# Calculated longitudinal speed of sound and elastic constant C33 for crystals of space group P-6m2

Below are the longitudinal speed of sound and elastic constant C33 of 8 crystals of space group P-6m2. The calculations used PBEsol as implemented in Quantum ESPRESSO.

<table>
<tr><th>crystal</th><th>longitudinal speed of sound (km/s)</th><th>C33 (GPa)</th></tr>
<tr><td>ScV2BrN2</td><td>6.78</td><td>416</td></tr>
<tr><td>Ta2NbN3</td><td>7.28</td><td>841</td></tr>
<tr><td>VW3N4</td><td>6.92</td><td>801</td></tr>
<tr><td>Ca3SeS2</td><td>5.79</td><td>123</td></tr>
<tr><td>KSr2AsCl2</td><td>3.72</td><td>55</td></tr>
<tr><td>HfMoN2</td><td>7.02</td><td>671</td></tr>
<tr><td>KSr2AsBr2</td><td>3.42</td><td>51</td></tr>
<tr><td>Ba3SeS2</td><td>3.95</td><td>83</td></tr>
</table>

There is a tendency for the elastic constant C33 to be higher when the longitudinal speed of sound is higher. The tendency does not hold for HfMoN2 and VW3N4. Although HfMoN2 has a higher longitudinal speed of sound (7.02 km/s against 6.92 km/s), its elastic constant C33 of 671 GPa is lower than the 801 GPa of VW3N4. Ta2NbN3 has the highest longitudinal speed of sound in the table, 7.28 km/s, and KSr2AsBr2 has the lowest longitudinal speed of sound, 3.42 km/s.